### Crystals that contain chlorine: maximum atomic spin moment and band gap

The table below gives the maximum atomic spin moment and band gap of 8 crystals that contain chlorine, calculated with LDA in GPAW 26.7.0. Each structure had already been relaxed with r2SCAN, and these calculations were performed on the resulting geometries. The mean atomic mass listed here requires no calculation beyond averaging the atomic masses in the formula.

| crystal | structure | max. spin moment of an atom (μB) | band gap (eV) | mean atomic mass (u) |
|---|---|---|---|---|
| RbFeCl3 | P6_3/mmc | 3.36 | 0.0 | 49.53 |
| HfTiCl6 | Fm-3m | 1.22 | 0.0 | 54.88 |
| Cs2TiPCl | P-6m2 | 1.04 | 0.0 | 76.02 |
| Rb2ZnNiCl6 | P-3m1 | 1.42 | 1.0 | 50.77 |
| K3MoCl6 | Fm-3m | 2.27 | 1.1 | 42.59 |
| MnH4Cl2O2 | C2/m | 4.33 | 1.3 | 17.99 |
| KLiMnCl6 | P312 | 2.76 | 1.5 | 34.85 |
| KNaMnCl6 | P312 | 2.76 | 1.5 | 36.64 |

A mean band gap of 1.4 eV is found for the 3 crystals that contain manganese, and one of 0.4 eV for those that do not. The mean atomic mass and the band gap broadly move in opposite directions: entries whose mean atomic mass is higher mostly have a band gap that is smaller. An exception is KNaMnCl6 compared with MnH4Cl2O2: although the mean atomic mass of KNaMnCl6 is higher (36.64 u against 17.99 u), its band gap is larger (1.5 eV against 1.3 eV).